What follows is a table of 18 films that contain selenium together with their electron affinity and minimum direct gap. The values are not measured but calculated, using HSEsol as implemented in VASP. It should be said that the structures were not relaxed in these calculations but had been relaxed beforehand with PBEsol.

```
crystal           crystal structure                     film  electron affinity (eV)  minimum direct gap (eV)
TlCuSe2(110)                  I-42d                    6.2 Å                     4.7                      0.9
Ge3TeSeS(010)                    Cm                    5.9 Å                     4.2                      1.1
Mg2Si2SeO5(100)                   –  12 Å, Se at the surface                     2.8                      1.8
PdSeS(010)                   Pca2_1                   17.1 Å                     5.3                      0.4
PbSe(110)                 rock salt                    4.3 Å                     3.1                      2.3
Pb2SeS(110)                  P4/mmm                    9.0 Å                     3.6                      1.1
Cd2HgSeS2(11-20)               P3m1                    8.4 Å                     4.3                      2.1
ZnHgSeS(11-20)                 P3m1                    4.0 Å                     3.5                      3.1
Zn3SeS2(11-20)                 P3m1                    7.7 Å                     3.3                      3.4
Ge2SnSe3(010)                    Cm                    4.0 Å                     3.7                      2.0
ZnSe(10-10)                wurtzite                   10.3 Å                     3.6                      2.8
MgHgTeSe(11-20)                P3m1                    4.4 Å                     3.5                      2.9
Zn2TeSe(11-20)                 P3m1                    8.3 Å                     3.3                      2.8
ZnCdTeSe(11-20)                P3m1                    8.5 Å                     3.6                      2.4
CdHgTeSe(11-20)                 R3m                    8.9 Å                     4.1                      1.7
Sn2TeSe(11-20)                 R-3m                    8.7 Å                     3.9                      1.0
CdPbTeSe(11-20)                P3m1                   11.6 Å                     3.6                      2.0
GaCuSe2(110)                  I-42d                    4.0 Å                     3.5                      2.8
```

The electron affinities range from 2.8 eV for Mg2Si2SeO5(100) up to 5.3 eV for PdSeS(010). The electron affinity and the minimum direct gap tend to run in opposite directions: where the electron affinity is larger, the minimum direct gap is mostly smaller. The tendency does not hold everywhere. Compared with Mg2Si2SeO5(100), ZnSe(10-10) has the larger electron affinity (3.6 eV against 2.8 eV) but a minimum direct gap that is larger, 2.8 eV against 1.8 eV.